Below are the formation energy, lattice parameter a, lattice parameter b and band gap for 6 crystals of space group Fmm2 that contain chlorine, calculated with PBE as implemented in the unnamed plane-wave code.

| crystal | formation energy (eV/atom) | a (Å) | b (Å) | band gap (eV) |
|---|---|---|---|---|
| Rb2SnBr3Cl3 | -1.42 | 10.70 | 10.760 | 1.7 |
| Rb2HfI3Cl3 | -1.68 | 10.75 | 11.633 | 2.4 |
| Cs2HgPdI3Cl3 | -1.06 | 11.21 | 12.026 | 1.3 |
| Cs2SnI3Cl3 | -1.30 | 11.37 | 11.528 | 0.8 |
| Cs2SnI3Br2Cl | -1.23 | 11.54 | 11.709 | 0.7 |
| Cs2HgPdI5Cl | -0.97 | 11.96 | 12.235 | 1.1 |

Looking at the lattice parameter b, the extremes are Cs2HgPdI5Cl at 12.235 Å and Rb2SnBr3Cl3 at 10.760 Å. Crystals with a larger lattice parameter b tend to have a higher formation energy as well, though the trend is not strict. The trend breaks for Rb2HfI3Cl3 relative to Rb2SnBr3Cl3, where a larger lattice parameter b (11.633 Å rather than 10.760 Å) comes with a formation energy that is lower, namely -1.68 eV/atom rather than -1.42 eV/atom. The mean lattice parameter b is 11.332 Å over the 3 crystals that contain tin and 11.965 Å over the others.